We calculated the change in volume per atom, distance to the site's neighbours, gap between filled and empty levels and substitution energy of 8 point defects in crystals that contain silicon with r2SCAN+D3(BJ), using the unnamed plane-wave code. The table collects the results.

```
crystal    crystal structure                      defect  change in volume (%)  mean distance to neighbours (Å)  gap between filled and empty levels (eV)  substitution energy (eV)
SiGeSn2O8               Imm2  Al-doped, cell of 48 atoms                -1.720                            1.913                                      0.00                      -1.9
SiS2                  P2_1/c   B-doped, cell of 36 atoms                -1.637                            1.932                                      0.09                       2.4
Si2SnC3                   Cm   P-doped, cell of 24 atoms                -0.691                            1.864                                      0.00                       2.1
RuSi                   P2_13  Tc-doped, cell of 32 atoms                 0.172                            2.682                                      0.00                       0.4
BaSi2                 P4_332  Ge-doped, cell of 48 atoms                 0.238                            2.505                                      0.18                      -0.2
Si3SnO8                 Immm  In-doped, cell of 48 atoms                 0.711                            2.042                                      0.00                       2.6
CdCu2SiS4             Pmn2_1  Se-doped, cell of 32 atoms                 1.039                            2.430                                      1.46                       0.5
Si3N4                  I-43d  Ce-doped, cell of 56 atoms                 3.178                            2.151                                      1.79                       1.9
```

- Split the table: 3 crystals contain tin. Their mean gap between filled and empty levels is 0.00 eV, against 0.70 eV for the rest.
- Crystals with a larger change in volume per atom mostly have a larger gap between filled and empty levels too.
- B-doped SiS2 and In-doped Si3SnO8 are one counterexample. The change in volume per atom of In-doped Si3SnO8 (0.711 %) is larger than that of B-doped SiS2 (-1.637 %), but the gap between filled and empty levels of In-doped Si3SnO8 (0.00 eV) is smaller than that of B-doped SiS2 (0.09 eV).

All defects here are neutral. Their energies assume atoms are exchanged with the pure elements.